Comparison of crystals that contain phosphorus by band gaps

We calculated the band gaps for 11 crystals that contain phosphorus using PBEsol+D3(BJ) in PySCF, and the results are gathered in the table. Structures were relaxed with r2SCAN first, and the properties were then calculated on those fixed structures with a different method. Keep in mind that the mean atomic mass is simply worked out from the formula and is not an output of the calculations.

```
crystal         structure  band gap (eV)  mean atomic mass (u)
Al4As3P              Amm2          1.293                 45.46
LiZnP        half-Heusler          1.190                 34.43
K3P                 Fm-3m          0.840                 37.07
Cd2Ge2AsP3             C2          0.495                 67.24
InP           zinc blende          0.460                 72.90
Cd2GeSnAsP3            P1          0.334                 73.00
Al4SbAsP2             R3m          0.201                 45.82
In2SbP              P-4m2          0.000                 95.59
In4SbP3             P-43m          0.000                 84.25
In4Sb3P             P-43m          0.000                106.94
AlTlPN             Pmc2_1          0.000                 69.09
```

Crystals with a larger band gap tend to have a lower mean atomic mass, though the trend has exceptions. Compare InP with Al4SbAsP2. The band gap is 0.460 eV for InP and 0.201 eV for Al4SbAsP2, so InP has the larger band gap. Even so, its mean atomic mass is higher: 72.90 u against 45.82 u.